For 8 crystals of space group Cmmm, the heat capacity at 300 K and Grüneisen parameter were calculated with PET-OMAD-S. The program used was UPET. The table below shows the results.

```
crystal     isobaric heat capacity at 300 K (J/(K·mol of atoms))  Grüneisen parameter at 300 K
TaMo3                                                      23.59                         1.561
NbWMo2                                                     23.56                         1.511
Li5Mg3                                                     23.38                         1.166
SrCaCu4Si4                                                 23.13                         1.419
NbAl                                                       22.79                         1.534
AlMo                                                       22.53                         1.765
ZrHfCo4Si4                                                 21.48                         1.675
HfSi2SnO8                                                  17.40                         1.125
```

There is no clear trend linking the heat capacity at 300 K to the Grüneisen parameter in this set of crystals. Among these crystals, the Grüneisen parameter ranges from 1.125 for HfSi2SnO8 to 1.765 for AlMo. Split the table in two groups. The 3 crystals that contain molybdenum have a mean Grüneisen parameter of 1.612, and all others have a mean of 1.384.